## Calculated bulk modulus and elastic constant C11 of crystals of space group F-43m

Using HSE06 in the unnamed code, we obtained the bulk modulus and elastic constant C11 of 7 crystals of space group F-43m. The table shows them. Unlike the other columns, the mean atomic mass needs no calculation. The formula gives it.

| crystal | mean atomic mass (u) | bulk modulus (GPa) | C11 (GPa) |
|---|---|---|---|
| HfTiAl4 | 55.71 | 123 | 271 |
| HfTaAl4 | 77.89 | 140 | 288 |
| Fe2PtSi | 83.71 | 201 | 274 |
| TiMnIrGe | 91.91 | 244 | 413 |
| NbRuMo2 | 96.47 | 275 | 458 |
| ZrMnIrGe | 102.75 | 214 | 351 |
| HfMnIrGe | 124.57 | 221 | 364 |

The bulk modulus largely follows the elastic constant C11. Crystals with a higher elastic constant C11 mostly show a higher bulk modulus. An exception is HfTaAl4. Its elastic constant C11 of 288 GPa is higher than the 274 GPa of Fe2PtSi. Its bulk modulus of 140 GPa is lower than the 201 GPa of Fe2PtSi. Along TiMnIrGe 413 GPa, ZrMnIrGe 351 GPa, HfMnIrGe 364 GPa, the elastic constant C11 changes direction. The series differs in one element, which moves down its group.